### Calculated refractive index, minimum optical phonon frequency, minimum direct gap and static permittivity for crystals of three elements

Each row is one of 12 crystals of three elements. The columns give the refractive index, minimum optical phonon frequency, minimum direct gap and static permittivity. These are calculated values, obtained with PBEsol in VASP 6.6.1.

```json
[
  {"crystal": "ScAl2N3", "structure": "Immm", "long-wavelength refractive index": 2.7, "min. optical phonon at Γ (cm⁻¹)": 237.3, "minimum direct gap (eV)": 2.170, "static relative permittivity": 35},
  {"crystal": "Li2SiN2", "structure": "I4/mmm", "long-wavelength refractive index": 2.1, "min. optical phonon at Γ (cm⁻¹)": 219.8, "minimum direct gap (eV)": 1.631, "static relative permittivity": 7},
  {"crystal": "ScAl3N4", "structure": "Cm", "long-wavelength refractive index": 2.3, "min. optical phonon at Γ (cm⁻¹)": 193.5, "minimum direct gap (eV)": 3.741, "static relative permittivity": 10},
  {"crystal": "Si3SnO8", "structure": "Pmmm", "long-wavelength refractive index": 1.9, "min. optical phonon at Γ (cm⁻¹)": 133.6, "minimum direct gap (eV)": 3.038, "static relative permittivity": 16},
  {"crystal": "MgZnO2", "structure": "Pmmn", "long-wavelength refractive index": 2.0, "min. optical phonon at Γ (cm⁻¹)": 132.2, "minimum direct gap (eV)": 2.827, "static relative permittivity": 16},
  {"crystal": "Ca2CdO3", "structure": "P-3m1", "long-wavelength refractive index": 2.1, "min. optical phonon at Γ (cm⁻¹)": 108.8, "minimum direct gap (eV)": 2.676, "static relative permittivity": 16},
  {"crystal": "Na2PtS2", "structure": "Immm", "long-wavelength refractive index": 2.6, "min. optical phonon at Γ (cm⁻¹)": 85.5, "minimum direct gap (eV)": 1.470, "static relative permittivity": 14},
  {"crystal": "SrCa2N2", "structure": "P-3m1", "long-wavelength refractive index": 2.5, "min. optical phonon at Γ (cm⁻¹)": 81.5, "minimum direct gap (eV)": 1.762, "static relative permittivity": 28},
  {"crystal": "NaBiF6", "structure": "R-3", "long-wavelength refractive index": 1.5, "min. optical phonon at Γ (cm⁻¹)": 73.2, "minimum direct gap (eV)": 3.082, "static relative permittivity": 4},
  {"crystal": "Th2TeN2", "structure": "I4/mmm", "long-wavelength refractive index": 3.2, "min. optical phonon at Γ (cm⁻¹)": 67.6, "minimum direct gap (eV)": 1.501, "static relative permittivity": 31},
  {"crystal": "KAsF6", "structure": "R-3", "long-wavelength refractive index": 1.4, "min. optical phonon at Γ (cm⁻¹)": 48.2, "minimum direct gap (eV)": 5.104, "static relative permittivity": 6},
  {"crystal": "AgBiO2", "structure": "R-3m", "long-wavelength refractive index": 2.6, "min. optical phonon at Γ (cm⁻¹)": 47.4, "minimum direct gap (eV)": 1.998, "static relative permittivity": 55}
]
```

Crystals with a larger minimum direct gap mostly have a lower refractive index. There are exceptions. Compare ScAl2N3 and Li2SiN2. ScAl2N3 has the larger minimum direct gap, 2.170 eV against 1.631 eV. But its refractive index is higher, 2.7 against 2.1.